Below are gap between filled and empty levels and defect formation energy of 11 point defects in crystals that contain gallium. All values were calculated with r2SCAN using the unnamed code.

```
crystal,crystal structure,defect,gap between filled and empty levels (eV),defect formation energy (eV)
AlGa3InP5,R3m,"P vacancy (site 3 of 5), cell of 39 atoms",0.0,4.311
Ga2AsP,Cm,"P vacancy (site 1 of 2), cell of 31 atoms",0.0,3.813
GaIn4P5,R3m,"In-on-P antisite (site 1 of 5), cell of 30 atoms",0.0,3.054
GaCuSeS,Cc,"S vacancy, +0.75% biaxial strain in the (001) plane, cell of 31 atoms",0.9,2.998
Al2GaAs2P,Cm,"P-on-Ga antisite, cell of 36 atoms",0.3,2.898
GaIn5Sb2P4,C222,"Sb-on-In antisite (site 1 of 3), cell of 24 atoms",0.0,2.039
GaInSe2,–,"Se vacancy (next to 1 Ga and 2 In), sheet, cell of 47 atoms",1.7,1.981
ScGa5N6,R3,"O interstitial, cell of 25 atoms",2.4,0.718
Al2Ga4As3P3,P1,"Ga-on-Al antisite (next to 1 As and 3 P), cell of 36 atoms",1.7,0.419
GaInS3,R3c,"Ga-on-In antisite, cell of 40 atoms",0.8,0.356
Ga4P3N,P-4m2,"P-on-N antisite, cell of 32 atoms",1.0,-0.834
```

A higher defect formation energy tends to go with a smaller gap between filled and empty levels in this set. Compare the Se vacancy in GaInSe2 with the Ga-on-In antisite in GaInS3: defect formation energy 1.981 eV and 0.356 eV, gap between filled and empty levels 1.7 eV and 0.8 eV. Here the higher defect formation energy comes with the larger gap between filled and empty levels.

The O interstitial in ScGa5N6 and the P-on-N antisite in Ga4P3N also go against the tendency. The defect formation energy of the O interstitial in ScGa5N6 is higher, 0.718 eV compared with −0.834 eV, while the gap between filled and empty levels of the O interstitial in ScGa5N6 is larger, 2.4 eV compared with 1.0 eV for the P-on-N antisite in Ga4P3N. The P vacancy in AlGa3InP5 has the highest defect formation energy in the table, 4.311 eV, and the P-on-N antisite in Ga4P3N the lowest, −0.834 eV. All defects are taken as neutral, and the energies refer to atoms exchanged with the pure elements.